Crystals of space group P-3 that contain oxygen: calculated lattice parameter a, effective hole mass and band gap

The table below lists the lattice parameter a, effective hole mass and band gap of 10 crystals of space group P-3 that contain oxygen, calculated with r2SCAN in VASP. The present calculations give no indication of whether every crystal considered can be synthesised. Some exist only as hypothetical structures.

| crystal | a (Å) | hole mass (mₑ) | band gap (eV) |
|---|---|---|---|
| CaMg4PbS6O24 | 8.36 | 5.494 | 5.6 |
| BaSr2Si6N2O12 | 7.47 | 2.194 | 5.4 |
| Ba3Si6N2O12 | 7.52 | 1.923 | 5.3 |
| Sr3Si6N2O12 | 7.40 | 2.156 | 5.2 |
| K3NaSe2O6 | 5.96 | 2.266 | 4.8 |
| Li14P2N6O3 | 5.62 | 2.452 | 4.5 |
| K3NaTe2O6 | 6.12 | 2.092 | 3.9 |
| KNa3Te2O6 | 5.93 | 1.697 | 3.9 |
| Na2TeO3 | 5.75 | 2.892 | 3.6 |
| K3NaW2O6 | 6.26 | 3.139 | 2.5 |

The data suggest that the lattice parameter a is generally larger in crystals whose band gap is larger. An exception is Li14P2N6O3: its band gap (4.5 eV) is larger than that of K3NaW2O6 (2.5 eV), yet its lattice parameter a (5.62 Å) is smaller than that of K3NaW2O6 (6.26 Å). Separating the 5 crystals that contain sodium from the others gives mean values of the lattice parameter a of 6.00 Å and 7.27 Å, respectively. The largest lattice parameter a in the table is that of CaMg4PbS6O24, at 8.36 Å, whereas Li14P2N6O3, at 5.62 Å, has the smallest.